**Density, volume per atom and band gap, calculated for crystals that contain cadmium**

We calculated density, volume per atom and band gap for 10 crystals that contain cadmium with LDA, running SIESTA. The values follow.

| crystal | density (g/cm³) | volume per atom (Å³) | band gap (eV) |
|---|---|---|---|
| Mg2CdO3 (C2/m) | 5.58 | 10.4 | 2.087 |
| In2Cd3O6 (R3m) | 6.89 | 14.5 | 0.000 |
| Ti2Cd (I4/mmm) | 6.76 | 17.0 | 0.000 |
| Cd5Te4S (R3m) | 6.01 | 30.5 | 0.246 |
| CdCu2O4 (R3m) | 6.58 | 10.9 | 0.000 |
| Cd3BiAs (Cmme) | 7.82 | 26.4 | 0.000 |
| Cd5SeS4 (I-4m2) | 5.17 | 24.7 | 0.978 |
| CdHg4Se5 (Imm2) | 7.72 | 28.2 | 0.000 |
| CdHg4S5 (I-4m2) | 7.23 | 24.7 | 0.000 |
| CdAg (WC type) | 10.48 | 17.5 | 0.000 |

Density and band gap tend to move in opposite directions in this table. An exception is Mg2CdO3. Its density, 5.58 g/cm³, is higher than that of Cd5SeS4, 5.17 g/cm³, but its band gap, 2.087 eV, is larger than the 0.978 eV of Cd5SeS4. Density ranges from 5.17 g/cm³ for Cd5SeS4 to 10.48 g/cm³ for CdAg.

Measured band gaps are usually larger than those calculated with LDA.